The table below lists the net spin moment per atom, formation energy and band gap of 6 crystals that contain oxygen, all calculated with PBE+rVV10L in VASP 6.6.1.

```
crystal     structure  net moment per atom (μB)  formation energy (eV/atom)  band gap (eV)
SrCaHfRuO6        I-4                       0.2                      -2.656            0.0
Sr2HfRuO6        I4/m                       0.2                      -2.682            0.0
Ca2TiRuO6        I4/m                       0.2                      -2.554            0.0
Ca2HfRuO6        I4/m                       0.2                      -2.640            0.0
Ca2FeCuO4      P4/mmm                       0.4                      -1.955            0.0
Ba2TiRuO6       Fm-3m                       0.2                      -2.568            0.0
```

The table showed a tendency for the formation energy to be higher in crystals whose net spin moment per atom was larger. The highest formation energy in the table was found for Ca2FeCuO4, at -1.955 eV/atom. The lowest formation energy was that of Sr2HfRuO6, at -2.682 eV/atom. For the 3 crystals that contain hafnium, the mean formation energy came to -2.659 eV/atom. For the remaining crystals it came to -2.359 eV/atom.